This table holds band gap and formation energy for 12 crystals of space group Cm that contain sulfur. The calculations used PBEsol as implemented in Quantum ESPRESSO.

```
crystal      band gap (eV)  formation energy (eV/atom)
MgZnCd2S4            1.599                      -0.858
Cd5PbTeSeS4          1.185                      -0.492
Hg5PbSe4S2           0.000                      -0.189
Zn4Hg4Se3S5          0.206                      -0.446
Cd3HgTeS3            0.000                      -0.428
Mg3ZnS4              2.772                      -1.265
Zn3HgSe2S2           0.424                      -0.575
Cd3HgS4              0.562                      -0.514
Hg6TeSe2S3           0.000                      -0.155
Al3GaS6              1.663                      -0.978
MgZn3Hg2S6           0.863                      -0.686
Y2Tl2TeS3            1.341                      -1.387
```

The 7 crystals that contain mercury have a mean band gap of 0.294 eV. For the others, the mean is 1.712 eV. A higher formation energy tends to go with a smaller band gap. Cd5PbTeSeS4 and Zn3HgSe2S2 break the trend. With -0.492 eV/atom, the formation energy of Cd5PbTeSeS4 is higher than the -0.575 eV/atom of Zn3HgSe2S2. The band gap of Cd5PbTeSeS4 is larger, though: 1.185 eV against 0.424 eV.